Listed here are 15 films that contain hafnium together with their mean nearest-neighbour distance and surface energy, as calculated in Quantum ESPRESSO at the PBE level.

| crystal | crystal structure | film | mean nearest-neighbour distance (Å) | surface energy (J/m²) |
|---|---|---|---|---|
| Zr2HfTiO8(010) | Cmmm | 6.8 Å | 1.9628 | 0.53 |
| Li2HfF6(11-20) | P-31m | 5.0 Å | 1.9392 | 0.44 |
| HfTiSe4(010) | P2_1/m | 7.7 Å | 2.4713 | 0.37 |
| HfMoSi(001) | Pnma | 4.1 Å | 2.5890 | 2.44 |
| HfNi2Si2(100) | I4/mmm | 3.8 Å | 2.3327 | 2.02 |
| HfNbCN(11-20) | R3m | 4.8 Å | 2.1568 | 2.94 |
| ZrHfCo4Si4(010) | C2/m | 5.6 Å | 2.3346 | 2.54 |
| HfNbC2(11-20) | P-6m2 | 9.6 Å | 2.1879 | 3.33 |
| HfMoP2(010) | Imm2 | 3.4 Å | 2.4370 | 1.89 |
| ZrHfSi2(010) | P2_1/m | 3.8 Å | 2.5775 | 1.89 |
| ZrHfCN(110) | P4/mmm | 9.2 Å | 2.2223 | 1.43 |
| Zr2HfN3(100) | P2_1/m | 5.6 Å | 2.0860 | 2.47 |
| HfN(110) | rock salt | 6.4 Å | 2.1913 | 2.68 |
| Zr2HfCN2(010) | Imm2 | 6.9 Å | 2.2447 | 1.49 |
| CaHfO2F2(11-20) | R3m | 5.6 Å | 2.0696 | 0.59 |

- In terms of mean nearest-neighbour distance, HfMoSi(001) comes top with 2.5890 Å and Li2HfF6(11-20) bottom with 1.9392 Å.
- No clear trend links the surface energy to the mean nearest-neighbour distance among these crystals.
- Zr2HfN3(100) and CaHfO2F2(11-20) are well matched in mean nearest-neighbour distance (2.0860 Å, 2.0696 Å) yet far apart in surface energy (2.47 J/m², 0.59 J/m²).